### Results for films with (001) faces: work function and density of states near the Fermi level

For 9 films with (001) faces, the work function and density of states near the Fermi level were calculated with r2SCAN using VASP, and the table gives the results. The crystal structures were relaxed beforehand with PBE.

```
crystal	crystal structure	film	work function (eV)	DOS within 0.2 eV of the Fermi level (states/eV per atom)
Ti2Pd3(001)	Cmcm	6.9 Å	4.316	0.93
Au(001)	bcc	14.9 Å	4.870	0.27
Ta2NbSi6(001)	C222	13.2 Å	4.192	0.63
PdBi2(001)	C2/m	11.2 Å	4.208	0.48
LaNiBN(001)	P4/nmm	7.5 Å	2.046	0.59
Co5Ru(001)	P2/m	6.2 Å	5.101	1.03
TaV2B3(001)	–	9 Å, Ta at the surface	3.747	0.35
TaWMoSi6(001)	–	10 Å, Ta at the surface	4.954	0.42
Sr2CrO4(001)	I4/mmm	12.7 Å	3.157	0.47
```

The density of states near the Fermi level does not follow the work function in any clear way here. Co5Ru(001) has the largest work function, 5.101 eV, while LaNiBN(001) has the smallest, 2.046 eV.